# Table of density of states near the Fermi level and degree of spin polarisation near the Fermi level for crystals that contain platinum

Here we look at 7 crystals that contain platinum. Their density of states near the Fermi level and degree of spin polarisation near the Fermi level were calculated with PBE in Quantum ESPRESSO 7.5 and are given in the table. We list the mean atomic mass for reference. It is worked out from the formula, not from the calculations.

| crystal | structure | DOS within 0.2 eV of the Fermi level (states/eV per atom) | degree of spin polarisation (%) | mean atomic mass (u) |
|---|---|---|---|---|
| Co2NiPdPt2 | C2/m | 1.094 | 60 | 112 |
| Ni7Pt | Fm-3m | 1.622 | 79 | 76 |
| Ni3Pt | C2/c | 1.588 | 75 | 93 |
| FeCoNi5Pt | P4/mmm | 1.165 | 71 | 75 |
| Mn2Co3Pt3 | P-4m2 | 1.305 | 16 | 109 |
| Al2Ni3Pt3 | Pmmm | 0.762 | 33 | 102 |
| Ni2Pt | P-3m1 | 1.667 | 76 | 104 |

As a rule of thumb for this table, the density of states near the Fermi level is higher in crystals whose degree of spin polarisation near the Fermi level is higher. Co2NiPdPt2 and Mn2Co3Pt3 go against this. Although Co2NiPdPt2 has the higher degree of spin polarisation near the Fermi level of the two, 60 % against 16 %, its density of states near the Fermi level is lower, 1.094 states/eV per atom against 1.305 states/eV per atom.